Crystals of space group P4/mmm compared by maximum zone-centre phonon frequency without LO shift and Fermi velocity

For 14 crystals of space group P4/mmm we tabulate the maximum zone-centre phonon frequency without LO shift and Fermi velocity. These are computed results, obtained with LDA using CP2K 2026.2.

\begin{tabular}{lrr}
\hline
crystal & max. phonon at Γ, no LO shift (cm⁻¹) & mean Fermi velocity (×10⁵ m/s) \\
\hline
AlSb & 154.12 & 13.1 \\
InSb & 88.13 & 10.0 \\
Al2TeS & 295.89 & 8.4 \\
GaInSe2 & 168.51 & 8.2 \\
Hg2TeS & 182.60 & 7.2 \\
GaInSbN & 261.98 & 6.9 \\
HgGeTeSe & 141.39 & 6.3 \\
TiVB2 & 704.93 & 6.0 \\
Al3Co & 322.69 & 5.9 \\
YInP2 & 286.67 & 5.7 \\
NiAg3 & 232.94 & 5.6 \\
TiAlCo2 & 411.34 & 2.9 \\
TiVGe2 & 332.74 & 2.6 \\
AlCuO2 & 849.80 & 1.9 \\
\hline
\end{tabular}

There is a tendency, rather than a strict rule, for a higher Fermi velocity to accompany a lower maximum zone-centre phonon frequency without LO shift. One case running against this is Al2TeS, whose Fermi velocity (8.4 ×10⁵ m/s) exceeds that of HgGeTeSe (6.3 ×10⁵ m/s) while its maximum zone-centre phonon frequency without LO shift (295.89 cm⁻¹) is higher than that of HgGeTeSe (141.39 cm⁻¹).